Table of crystals of space group R3m that contain arsenic with their longitudinal speed of sound, elastic constant C12 and formation energy

The table below lists the longitudinal speed of sound, elastic constant C12 and formation energy of 16 crystals of space group R3m that contain arsenic, all calculated with PBEsol in the unnamed code.

| crystal | longitudinal speed of sound (km/s) | C12 (GPa) | formation energy (eV/atom) |
|---|---|---|---|
| Rb4CdAsP | 2.7 | 10 | -0.345 |
| Ca4In4Sb3As | 3.8 | 24 | -0.571 |
| In7Sb6As | 3.6 | 30 | -0.081 |
| AlIn3Sb3As | 3.8 | 31 | -0.104 |
| ZnInAsTe | 3.9 | 36 | -0.288 |
| MgInAsSe | 4.2 | 38 | -0.648 |
| AlGa3InAs5 | 4.8 | 41 | -0.295 |
| AlGa3Cd4As4S4 | 4.6 | 43 | -0.500 |
| MgSnAsP | 4.4 | 44 | -0.250 |
| Al5SbAs3P | 5.8 | 44 | -0.367 |
| MnInAsSe | 3.9 | 44 | -0.158 |
| Al5SbAsP3 | 6.4 | 47 | -0.410 |
| Al3B2AsP4 | 7.7 | 51 | -0.173 |
| CdSnAsP | 4.0 | 51 | -0.054 |
| B5SbAsP3 | 8.4 | 72 | -0.097 |
| Al5AsP3N | 7.1 | 75 | -0.505 |

As a rule, a higher elastic constant C12 goes along with a higher longitudinal speed of sound in this table, though it doesn't hold for every pair. One exception is CdSnAsP compared with AlGa3InAs5: the elastic constant C12 of CdSnAsP is higher (51 GPa against 41 GPa), but its longitudinal speed of sound is lower, at 4.0 km/s against 4.8 km/s. The same thing happens with MnInAsSe and MgInAsSe. The elastic constant C12 of MnInAsSe is higher than that of MgInAsSe (44 GPa vs. 38 GPa), yet its longitudinal speed of sound is lower (3.9 km/s vs. 4.2 km/s). At the top end for longitudinal speed of sound is B5SbAsP3 with 8.4 km/s. At the bottom is Rb4CdAsP with 2.7 km/s. For the 8 crystals that contain phosphorus, the mean longitudinal speed of sound is 5.8 km/s. For all the others it is 4.1 km/s.

Keep in mind that calculations like these don't tell you whether all of these crystals can actually be made. Some of them exist only on paper.